All values of maximum shift of a host atom and maximum atomic spin moment in this table come from PBEsol calculations performed with the unnamed code on 14 point defects in crystals that contain oxygen.

```
crystal	crystal structure	defect	max. shift of a host atom (Å)	max. spin moment of an atom (μB)
ScFeBi2O6	R3	O interstitial, cell of 31 atoms	0.7	3.7
K6Si2O7	P2_1/c	K vacancy (site 1 of 3), cell of 29 atoms	0.5	0.1
ThTi2O6	C2/c	H interstitial, cell of 37 atoms	0.3	0.2
BiFeO3	R3c	Fe vacancy, cell of 39 atoms	0.3	3.4
Gd2O3	P-3m1	H interstitial, cell of 31 atoms	0.2	6.7
Li2MnO3	C2/m	O vacancy (site 2 of 2), cell of 35 atoms	0.2	2.7
MgFe4GeO8	F-43m	O vacancy (next to 1 Ge), cell of 27 atoms	0.2	3.6
Ga4InCu3O8	Pmm2	O vacancy (site 2 of 4), cell of 31 atoms	0.2	0.0
SrTiO3	P4/mmm	Ti vacancy, +1.5% biaxial strain in the (001) plane, cell of 29 atoms	0.2	0.4
ScFeO3	R32	O vacancy (next to 2 Fe and 2 Sc), cell of 39 atoms	0.2	3.4
Li2NiO2	Immm	Li vacancy, cell of 44 atoms	0.2	0.1
SnO2	P4_2/mnm	Sn vacancy, cell of 23 atoms	0.1	0.6
ZnCO3	R-3c	C vacancy, cell of 39 atoms	0.1	1.0
Mg3MnZn2O6	P3m1	Mg-on-Zn antisite (site 2 of 2), cell of 36 atoms	0.0	3.8
```

Within this set, the maximum atomic spin moment does not follow the maximum shift of a host atom in any obvious way. The 4 crystals that contain iron have a mean maximum atomic spin moment of 3.5 μB, compared with 1.6 μB for the rest. Of all entries, the O vacancy in Ga4InCu3O8 has the smallest maximum atomic spin moment at 0.0 μB, whereas the H interstitial in Gd2O3 reaches 6.7 μB, the largest maximum atomic spin moment listed.